The following table gives distance to the site's neighbours, substitution energy and change in volume per atom for 8 point defects in crystals that contain nitrogen. These are calculated values, obtained with UPET at the PET-OMAD-S+D3(BJ) level.

```json
[
  {"crystal": "Al2GaN3", "crystal structure": "P3m1", "defect": "Cd-doped, cell of 48 atoms", "mean distance to neighbours (Å)": 2.1244, "substitution energy (eV)": 3.80, "change in volume (%)": 1.590},
  {"crystal": "Y2AlGaN4", "crystal structure": "P2/m", "defect": "Pb-doped, cell of 32 atoms", "mean distance to neighbours (Å)": 2.2892, "substitution energy (eV)": 2.97, "change in volume (%)": 2.900},
  {"crystal": "Sc4In3N7", "crystal structure": "C2/m", "defect": "Cd-doped, cell of 28 atoms", "mean distance to neighbours (Å)": 2.3547, "substitution energy (eV)": 1.34, "change in volume (%)": 0.371},
  {"crystal": "ZnGaNO", "crystal structure": "Pca2_1", "defect": "Ge-doped, cell of 32 atoms", "mean distance to neighbours (Å)": 1.8543, "substitution energy (eV)": 0.85, "change in volume (%)": 0.152},
  {"crystal": "YN", "crystal structure": "rock salt", "defect": "Ti-doped, cell of 32 atoms", "mean distance to neighbours (Å)": 2.2638, "substitution energy (eV)": 0.81, "change in volume (%)": -2.383},
  {"crystal": "Y3Sc2InN6", "crystal structure": "P3m1", "defect": "Hf-doped, cell of 36 atoms", "mean distance to neighbours (Å)": 2.2208, "substitution energy (eV)": -0.70, "change in volume (%)": -1.198},
  {"crystal": "GaAgBrN", "crystal structure": "R3m", "defect": "Si-doped, cell of 28 atoms", "mean distance to neighbours (Å)": 1.7695, "substitution energy (eV)": -0.79, "change in volume (%)": -1.490},
  {"crystal": "InAlN2", "crystal structure": "P3m1", "defect": "Sc-doped, cell of 36 atoms", "mean distance to neighbours (Å)": 2.0448, "substitution energy (eV)": -3.60, "change in volume (%)": -0.623}
]
```

The substitution energy ranges from -3.60 eV for Sc-doped InAlN2 to 3.80 eV for Cd-doped Al2GaN3. The data suggest that the substitution energy is generally higher for crystals with a larger change in volume per atom. This does not hold for every pair. Sc-doped InAlN2 has the larger change in volume per atom (-0.623 % against -2.383 % for Ti-doped YN), yet its substitution energy is lower: -3.60 eV against 0.81 eV. Only neutral defects are considered. Their energies assume exchange of atoms with the pure elements.